# A table of mean nearest-neighbour distance, density and effective electron mass for crystals of four elements

This table gives calculated mean nearest-neighbour distance, density and effective electron mass for 8 crystals of four elements. The calculations used PBEsol and were run in VASP 6.6.1. Mean atomic masses were taken from the formulas rather than calculated.

| crystal | mean nearest-neighbour distance (Å) | mean atomic mass (u) | density (g/cm³) | electron mass (mₑ) |
|---|---|---|---|---|
| HfTiGe2O6 (P4/mmm) | 2.093 | 46.8 | 6.27 | 0.256 |
| YSc2In2N5 (Immm) | 2.276 | 47.8 | 6.40 | 0.318 |
| Al3Ga2BAs6 (P31m) | 2.294 | 56.7 | 4.47 | 0.081 |
| AlIn3Cu4O8 (P2/m) | 1.899 | 47.1 | 6.15 | 0.503 |
| ZrSi2GeO8 (I-4m2) | 1.702 | 29.0 | 4.71 | 0.382 |
| Ta2AsPO10 (C2) | 1.706 | 44.8 | 5.59 | 0.889 |
| Cs2BaV4O12 (P4/mmm) | 1.904 | 42.0 | 3.60 | 2.259 |
| Ba3Sr2CdO6 (Pmmm) | 2.602 | 66.3 | 6.02 | 0.403 |

Ba3Sr2CdO6 has the largest mean nearest-neighbour distance in the table, at 2.602 Å. ZrSi2GeO8 has the smallest mean nearest-neighbour distance, at 1.702 Å. On the whole, the mean nearest-neighbour distance and the mean atomic mass rise together, though not in every case.

HfTiGe2O6 and AlIn3Cu4O8 are an exception. HfTiGe2O6 has a larger mean nearest-neighbour distance than AlIn3Cu4O8 (2.093 Å and 1.899 Å), but a lower mean atomic mass (46.8 u and 47.1 u). Compare ZrSi2GeO8 and Ta2AsPO10. Their mean nearest-neighbour distance is nearly equal, 1.702 Å and 1.706 Å, while their mean atomic mass clearly differs, 29.0 u and 44.8 u.